Values of minimum optical phonon frequency and Poisson's ratio are given for 10 crystals that contain germanium. They were obtained from MACE-MPA-0 calculations run in MACE.

| crystal | structure | min. optical phonon at Γ (cm⁻¹) | Poisson's ratio |
|---|---|---|---|
| MgGePN | P3m1 | 143.54 | 0.316 |
| NiRuGe2 | P2_1 | 98.54 | 0.311 |
| SiGeSn2O8 | I-4 | 90.13 | 0.382 |
| Ru2SiGe | Pmc2_1 | 83.99 | 0.266 |
| Ni5PtSi4Ge2 | Pm | 78.38 | 0.342 |
| Zn2SiGeP4 | Pc | 77.95 | 0.288 |
| Ti2GeO6 | C2 | 74.46 | 0.160 |
| PdIr3SiGe3 | Pm | 73.94 | 0.319 |
| SiGe3Sn4N8 | P1 | 62.30 | 0.268 |
| GeSn3Pb4 | P-43m | 21.72 | 0.371 |

Within this set, the Poisson's ratio gives no useful indication of the minimum optical phonon frequency. Extremes of minimum optical phonon frequency: maximum 143.54 cm⁻¹ (MgGePN), minimum 21.72 cm⁻¹ (GeSn3Pb4).